For 9 crystals that contain cadmium we calculated the bulk modulus and density with r2SCAN+D4 in the unnamed plane-wave code, and the results are gathered in the table below.

| crystal | structure | bulk modulus (GPa) | density (g/cm³) |
|---|---|---|---|
| ZnCdO2 | P3m1 | 123 | 6.32 |
| ZnCd3Se4 | I-42m | 28 | 6.13 |
| MgZn3Cd2O6 | P31m | 130 | 5.74 |
| CdTe | zinc blende | 42 | 5.73 |
| CdSe | zinc blende | 53 | 5.57 |
| Zn3CdSe4 | I-42m | 25 | 5.57 |
| CdS | zinc blende | 62 | 4.78 |
| Mg3Zn2CdSe6 | P31m | 56 | 4.34 |
| MgZnCd2S4 | Pm | 65 | 4.00 |

Of all the crystals in the table, MgZn3Cd2O6 has the highest bulk modulus at 130 GPa, while Zn3CdSe4 has the lowest at 25 GPa. Knowing the bulk modulus of a crystal here does not tell you much about its density, since the two are not related in any obvious way.